This memo covers 6 crystals of space group R-3m. Their volume per atom, density of states near the Fermi level and density come from PBEsol calculations run in the unnamed code and are given in the table that follows.

| crystal | volume per atom (Å³) | DOS within 0.2 eV of the Fermi level (states/eV per atom) | density (g/cm³) |
|---|---|---|---|
| Zr2V3N5 | 9.8 | 0.660 | 6.90 |
| Ge2Sn3 | 30.1 | 0.177 | 5.53 |
| InCuTe2 | 23.9 | 0.594 | 7.52 |
| PtW | 15.2 | 0.849 | 20.68 |
| IrRu | 13.7 | 0.890 | 17.79 |
| FeCu | 11.2 | 0.881 | 8.87 |

In most rows, a higher density is paired with a higher density of states near the Fermi level. Treat this as a tendency, not a rule. When InCuTe2 and Zr2V3N5 are compared, the tendency is reversed: InCuTe2 has the higher density, 7.52 g/cm³ against 6.90 g/cm³, yet its density of states near the Fermi level is lower, 0.594 states/eV per atom against 0.660 states/eV per atom. The density of states near the Fermi level spans a range from 0.177 states/eV per atom for Ge2Sn3 up to 0.890 states/eV per atom for IrRu.